Below are calculated density, formation energy, volume per atom and Young's modulus for 8 crystals of space group Pm. Method: PET-OMat-S, program: UPET.

```
crystal,density (g/cm³),formation energy (eV/atom),volume per atom (Å³),Young's modulus (GPa)
Al3InAs2P2,3.61,-0.461,23.45,98
Al3In5Sb6As2,4.95,-0.149,32.16,58
YMgGaSnN4,5.08,-0.639,14.63,129
ZnCu3Se3S,5.31,-0.264,20.53,38
Sc4AlGaIn4N10,6.24,-0.744,11.65,242
TiCo2PtSi4,7.22,-0.490,13.61,153
Ta2CrMoP4,8.76,-0.637,15.02,208
Co2PdIrGe4,9.84,-0.273,14.92,147
```

Young's modulus and formation energy tend to move in opposite directions here. The crystals with a higher Young's modulus mostly show a lower formation energy. TiCo2PtSi4 and YMgGaSnN4 go against this. TiCo2PtSi4 has the higher Young's modulus of the two (153 GPa against 129 GPa), yet its formation energy is higher: -0.490 eV/atom against -0.639 eV/atom.